**Calculated band gap, electron affinity and ionisation energy for films that contain cadmium**

Below you will find 12 films that contain cadmium with their band gap, electron affinity and ionisation energy, all of them computed with revPBE in GPAW 26.7.0. These values were computed on structures that had already been relaxed with PBEsol.

| crystal | crystal structure | film | band gap (eV) | electron affinity (eV) | ionisation energy (eV) |
|---|---|---|---|---|---|
| Cd2As3I(001) | C2/c | 7.8 Å | 0.4 | 4.2 | 4.6 |
| CdGeAs2(110) | – | 8 Å, As at the surface | 0.6 | 4.2 | 4.9 |
| MgZnCdTe3(10-10) | P6_3mc | 3.9 Å | 2.3 | 2.9 | 5.2 |
| CdZnS2(11-20) | P3m1 | 5.9 Å | 2.4 | 3.6 | 6.1 |
| CdPbSeS(11-20) | R3m | 8.1 Å | 1.3 | 3.4 | 4.8 |
| MgCd2AsP(11-20) | P3m1 | 4.2 Å | 1.0 | 3.8 | 4.8 |
| ZnCdTeSe(11-20) | P3m1 | 6.4 Å | 2.0 | 3.4 | 5.4 |
| Cd2Ge2BiAs3(110) | – | 8 Å, Bi at the surface | 0.4 | 3.9 | 4.3 |
| CdSiP2(11-20) | R3m | 7.8 Å | 0.5 | 4.5 | 5.0 |
| Mg2Cd3O5(001) | – | 12 Å, Mg at the surface | 0.6 | 4.2 | 4.8 |
| MgZn2CdS4(11-20) | P3m1 | 9.8 Å | 2.5 | 3.5 | 5.9 |
| Na2CdSnSe4(010) | C2/m | 9.9 Å | 0.5 | 4.2 | 4.7 |

There is a general tendency for the band gap and the ionisation energy to rise together, though not in every case. This does not hold for CdPbSeS(11-20) and CdSiP2(11-20). Although CdPbSeS(11-20) has a larger band gap, 1.3 eV against 0.5 eV, its ionisation energy of 4.8 eV is lower than the 5.0 eV of CdSiP2(11-20). For the 4 crystals that contain zinc, the average band gap is 2.3 eV. For all the others it is 0.7 eV.